The table below lists the formation energy and minimum direct gap of 10 crystals of space group Cmcm that contain oxygen, calculated with r2SCAN in GPAW. The mean atomic mass is derived from the formula alone and is included for reference.

| crystal | mean atomic mass (u) | formation energy (eV/atom) | minimum direct gap (eV) |
|---|---|---|---|
| CaCo2O4 | 32 | -1.7527 | 0.850 |
| Cu2O | 48 | -0.3642 | 1.201 |
| K2WOF4 | 44 | -2.5125 | 1.213 |
| NaCuO2 | 30 | -1.0989 | 1.214 |
| TaNbO5 | 51 | -2.8334 | 1.754 |
| NaNbO3 | 33 | -2.7524 | 2.262 |
| BaZr2SnO6 | 53 | -3.0910 | 2.954 |
| MgTi2O5 | 25 | -3.2567 | 3.302 |
| BiPO4 | 51 | -2.0223 | 4.608 |
| Al2O3 | 20 | -2.9770 | 5.643 |

In terms of minimum direct gap, the extremes are Al2O3 (5.643 eV) and CaCo2O4 (0.850 eV). As a rule, though not in every case, the minimum direct gap is smaller where the formation energy is higher. BiPO4 and TaNbO5 go against this tendency. BiPO4 has the higher formation energy (-2.0223 eV/atom against -2.8334 eV/atom), yet its minimum direct gap is larger (4.608 eV against 1.754 eV). A second departure from the trend is found for Al2O3 and MgTi2O5. Although the formation energy of Al2O3 is higher (-2.9770 eV/atom compared with -3.2567 eV/atom), its minimum direct gap is larger, at 5.643 eV against 3.302 eV for MgTi2O5.